Calculated minimum direct gap, volume per atom, formation energy and density of crystals of space group P3m1 that contain nitrogen

The following values of minimum direct gap, volume per atom, formation energy and density were computed for 8 crystals of space group P3m1 that contain nitrogen. All calculations were performed with rSCAN in VASP.

| crystal | minimum direct gap (eV) | volume per atom (Å³) | formation energy (eV/atom) | density (g/cm³) |
|---|---|---|---|---|
| ScAl2InN4 | 2.1 | 12.642 | -1.242 | 4.43 |
| AlBN2 | 5.7 | 8.177 | -1.156 | 3.34 |
| InAlN2 | 1.4 | 12.896 | -0.789 | 5.47 |
| ScIn2N3 | 1.0 | 15.158 | -0.724 | 5.78 |
| AlIn2N3 | 0.7 | 13.801 | -0.537 | 5.99 |
| Ga3InN4 | 1.1 | 12.415 | -0.486 | 6.35 |
| Ga3AsN4 | 0.7 | 12.484 | -0.180 | 5.66 |
| HgSiPN | 0.3 | 17.253 | 0.071 | 6.58 |

Of the crystals listed, HgSiPN has the highest density (6.58 g/cm³), while AlBN2 has the lowest density (3.34 g/cm³). If the crystals are compared pairwise, the one with the higher formation energy mostly also has the higher density. If Ga3AsN4 is compared with AlIn2N3, the tendency is seen to be reversed. The formation energy of Ga3AsN4 (-0.180 eV/atom) is higher than that of AlIn2N3 (-0.537 eV/atom), whereas its density (5.66 g/cm³) is lower than that of AlIn2N3 (5.99 g/cm³). The table may be divided into the 4 crystals that contain aluminium and the others. The mean density is 4.81 g/cm³ in the first group and 6.09 g/cm³ in the second.